Using WC in FLEUR, effective electron mass, minimum direct gap and effective hole mass were calculated for 6 crystals of space group I4/mmm, and the table gives the results. All structures come from an earlier relaxation with PBEsol, a different method. Only the formula is needed for the mean atomic mass, so this column is not a calculated result.

| crystal | mean atomic mass (u) | electron mass (mₑ) | minimum direct gap (eV) | hole mass (mₑ) |
|---|---|---|---|---|
| Y2GaN3 | 48 | 0.2 | 0.7 | 0.4 |
| BaO2 | 56 | 0.6 | 2.1 | 2.8 |
| Cs2RbI3 | 122 | 0.3 | 3.9 | 1.2 |
| Li3ICl2 | 36 | 0.4 | 4.8 | 0.6 |
| Sc2GaN3 | 34 | 0.2 | 0.4 | 0.3 |
| Al2GaN3 | 28 | 0.5 | 3.4 | 0.7 |

A tendency is clear: where the effective electron mass is larger, the effective hole mass is mostly larger too. Li3ICl2 runs against this: its effective electron mass is larger than that of Cs2RbI3 (0.4 mₑ against 0.3 mₑ), yet its effective hole mass, 0.6 mₑ, is smaller than the 1.2 mₑ of Cs2RbI3.